# Crystals that contain phosphorus: calculated density and band gap

The table lists the density and band gap of 13 crystals that contain phosphorus, as calculated with PBE in VASP 6.6.1. Calculated with PBE, band gaps usually come out smaller than measured ones. No conclusion can be drawn from such calculations as to whether each of these crystals can be made, and some have been described only on paper.

```
crystal      structure  density (g/cm³)  band gap (eV)
Be6BiAsP2         Fmm2             4.39           0.00
GaIn4AsP4         Imm2             4.67           0.27
Cs3GaP2           C2/c             3.12           1.13
Ca3PN            Pm-3m             2.60           0.81
Al2InBP4            Pm             3.22           0.60
B6PN5               Cm             3.33           1.36
GaIn6As6P         Imm2             5.19           0.00
Al2In4As3P3         Cm             4.44           0.40
In3Sb2P         I4/mmm             6.44           0.00
Ga4As3P           P3m1             4.83           0.42
GaP          rock salt             4.86           0.00
Al4GaAs4P          R3m             3.67           1.25
Al5Sb2As2P          C2             3.66           1.25
```

Where the density is higher, the band gap is mostly smaller. Against the trend, a higher density is found for B6PN5 than for Ca3PN (3.33 g/cm³ and 2.60 g/cm³), whereas the band gap of B6PN5 is larger: 1.36 eV, compared with 0.81 eV.